In this exercise we work with 10 crystals that contain silicon, whose elastic constant C44 and shear modulus were computed at the PET-OMAD-S level in UPET 0.3.1.

```
crystal         structure  C44 (GPa)  shear modulus (GPa)
Mo3Si               Pm-3n        114               136.75
Ti2Ta2NbSi5           R3m         96                45.53
SiGe2C              P-4m2         90                65.56
Si5Ge3              P-4m2         59                47.40
MoSiC2             P6_3mc         49                75.69
Si3Sn               P-4m2         44                35.39
Cd2SiSnP4             I-4         43                32.48
SiGe11               P3m1         38                43.17
Li4HgRh2Si            R3m         19                28.79
Cd2Si        antifluorite         15                15.06
```

As a rule, though not without exceptions, a higher shear modulus goes together with a higher elastic constant C44 in this table. MoSiC2 runs against this trend. Its shear modulus is higher than that of Ti2Ta2NbSi5 (75.69 GPa against 45.53 GPa), yet its elastic constant C44 is lower (49 GPa against 96 GPa).